Elastic constant C11, shear modulus and density of states near the Fermi level in a set of crystals of space group Pm-3

For 12 crystals of space group Pm-3 the calculated elastic constant C11, shear modulus and density of states near the Fermi level are given below. The calculations used PBEsol and were run in the unnamed plane-wave code.

\begin{tabular}{lrrr}
\hline
crystal & C11 (GPa) & shear modulus (GPa) & DOS within 0.2 eV of the Fermi level (states/eV per atom) \\
\hline
V6AlSn & 233 & 23.6 & 1.647 \\
V6GeSn & 267 & 47.9 & 1.488 \\
V6SiSn & 285 & 65.0 & 1.416 \\
Ta6AlNi & 380 & 88.4 & 1.350 \\
PtIrMo6 & 533 & 100.0 & 1.205 \\
PtRhMo6 & 523 & 100.9 & 1.180 \\
V6SnSb & 318 & 68.0 & 1.135 \\
RhIrW6 & 629 & 134.7 & 1.004 \\
AgPtMo6 & 486 & 84.0 & 0.877 \\
Ta7Ir & 395 & 94.4 & 0.850 \\
CuPtMo6 & 508 & 112.3 & 0.845 \\
Ta6RhIr & 505 & 124.2 & 0.458 \\
\hline
\end{tabular}

In most pairs of crystals, the one with the higher shear modulus also has the higher elastic constant C11. The tendency does not hold for Ta6RhIr and PtIrMo6. Although Ta6RhIr has the higher shear modulus, 124.2 GPa compared with 100.0 GPa, its elastic constant C11 of 505 GPa is lower than the 533 GPa of PtIrMo6. The shear modulus is highest for RhIrW6, with 134.7 GPa, and lowest for V6AlSn, with 23.6 GPa.